PBE calculations in GPAW 26.7.0 supply the maximum atomic spin moment and effective hole mass for the 8 crystals of space group R3 of this table.

```
crystal	max. spin moment of an atom (μB)	hole mass (mₑ)
LaFe2BiO6	3.695	2.91
Fe2SnPbO6	3.734	1.78
ScFe3O6	3.778	1.51
Al3FeO6	3.964	1.97
AlFe3O6	3.759	1.40
HfFe2PbO6	3.738	1.85
AlFe2BiO6	3.710	1.50
BaHfFe2O6	3.723	1.96
```

The effective hole mass does not follow the maximum atomic spin moment in any clear way here.